### Density and refractive index for a set of crystals that contain magnesium

Below are calculated density and refractive index for 9 crystals that contain magnesium. The calculations used PBEsol and ran in the unnamed code.

| crystal | structure | density (g/cm³) | long-wavelength refractive index |
|---|---|---|---|
| Mg2GeSnP4 | I-4 | 3.2 | 3.1 |
| MgBe3Te4 | P-43m | 4.7 | 2.7 |
| MgTe | wurtzite | 3.8 | 2.4 |
| Mg4CdSe4S | Imm2 | 3.6 | 2.2 |
| Ca2LiMg2B3N6 | Fmmm | 2.7 | 2.2 |
| MgZrTiO5 | Cmc2_1 | 4.1 | 2.1 |
| MgGeO3 | Cmcm | 5.2 | 2.0 |
| Ca2MgS3 | Cc | 2.0 | 2.0 |
| Mg4SiSnO8 | F-43m | 4.2 | 1.9 |

Mg2GeSnP4 has the highest refractive index in the table, at 3.1. Mg4SiSnO8 has the lowest, at 1.9. The refractive index and the density show no clear link in this table.